# Table of volume per atom and effective hole mass for crystals of space group P4mm

The table below lists the volume per atom and effective hole mass of 12 crystals of space group P4mm, as calculated with rev-vdW-DF2 in VASP 6.6.1.

```json
[
  {"crystal": "Pb4TeSe3", "volume per atom (Å³)": 30.78, "hole mass (mₑ)": 0.262},
  {"crystal": "CaSnI2F2", "volume per atom (Å³)": 24.80, "hole mass (mₑ)": 0.988},
  {"crystal": "MgPb2O3", "volume per atom (Å³)": 18.30, "hole mass (mₑ)": 1.833},
  {"crystal": "ZnPb2O3", "volume per atom (Å³)": 17.94, "hole mass (mₑ)": 0.805},
  {"crystal": "CdPbO2", "volume per atom (Å³)": 17.84, "hole mass (mₑ)": 1.071},
  {"crystal": "ZnSn2O3", "volume per atom (Å³)": 17.53, "hole mass (mₑ)": 0.852},
  {"crystal": "MgGeSn4O6", "volume per atom (Å³)": 16.92, "hole mass (mₑ)": 1.568},
  {"crystal": "HfPbO3", "volume per atom (Å³)": 14.24, "hole mass (mₑ)": 0.577},
  {"crystal": "ScSbO3", "volume per atom (Å³)": 13.97, "hole mass (mₑ)": 0.575},
  {"crystal": "BaTiO3", "volume per atom (Å³)": 13.06, "hole mass (mₑ)": 1.176},
  {"crystal": "Ti2GePbO6", "volume per atom (Å³)": 13.02, "hole mass (mₑ)": 0.603},
  {"crystal": "TiGeO3", "volume per atom (Å³)": 12.62, "hole mass (mₑ)": 0.642}
]
```

The volumes per atom range from 12.62 Å³ for TiGeO3 to 30.78 Å³ for Pb4TeSe3. No clear relation between volume per atom and effective hole mass is apparent in this table. The mean volume per atom is 12.90 Å³ among the 3 crystals that contain titanium and 19.15 Å³ among those that do not.

No statement on the synthesis of these crystals is implied by the calculations, and a number of them are hypothetical.